Here are 13 point defects in crystals that contain niobium with their maximum shift of a host atom and outward shift of the neighbours. These values come from PBEsol calculations run in VASP 6.6.1.

| crystal | crystal structure | defect | max. shift of a host atom (Å) | mean outward shift of neighbours (Å) |
|---|---|---|---|---|
| TaNbN2 | P-6m2 | Ta-on-Nb antisite, cell of 36 atoms | 0.010 | −0.009 |
| Ta3Nb2CN4 | P3m1 | N-on-C antisite, cell of 40 atoms | 0.013 | 0.005 |
| Ta3Nb | Fm-3m | Ta-on-Nb antisite, cell of 32 atoms | 0.016 | 0.008 |
| NbO | Pm-3m | Nb vacancy, cell of 23 atoms | 0.066 | 0.025 |
| Ti3NbAl2C2 | P3m1 | Ti vacancy (site 2 of 3), cell of 31 atoms | 0.077 | 0.077 |
| NbV2WO8 | Cmm2 | Nb-on-V antisite (site 2 of 2), cell of 24 atoms | 0.132 | 0.073 |
| Nb3CN2 | Immm | Nb vacancy (site 1 of 2), cell of 29 atoms | 0.132 | 0.018 |
| ZrHfNb2O8 | Pm | O vacancy (next to 3 Nb and 1 Zr), cell of 23 atoms | 0.171 | −0.094 |
| YNbGe2O8 | I-4 | Ge vacancy (site 2 of 2), cell of 23 atoms | 0.307 | 0.245 |
| LaYNb2O8 | C2 | O vacancy (site 4 of 4), cell of 23 atoms | 0.308 | −0.130 |
| TaNb5C6 | P-6 | Nb vacancy (site 1 of 4), cell of 35 atoms | 0.487 | 0.487 |
| NbS2 | – | S vacancy, sheet, cell of 35 atoms | 0.540 | 0.232 |
| K3TaNb2O9 | Amm2 | Nb vacancy, cell of 29 atoms | 1.307 | −0.154 |

If you sort by maximum shift of a host atom, the Nb vacancy in K3TaNb2O9 comes out on top with 1.307 Å and the Ta-on-Nb antisite in TaNbN2 at the bottom with 0.010 Å. Sorting by maximum shift of a host atom doesn't put the outward shift of the neighbours values in any recognisable order for this table. Although the Ge vacancy in YNbGe2O8 and the O vacancy in LaYNb2O8 nearly match in maximum shift of a host atom (0.307 Å, 0.308 Å), their outward shift of the neighbours values of 0.245 Å and −0.130 Å are clearly apart.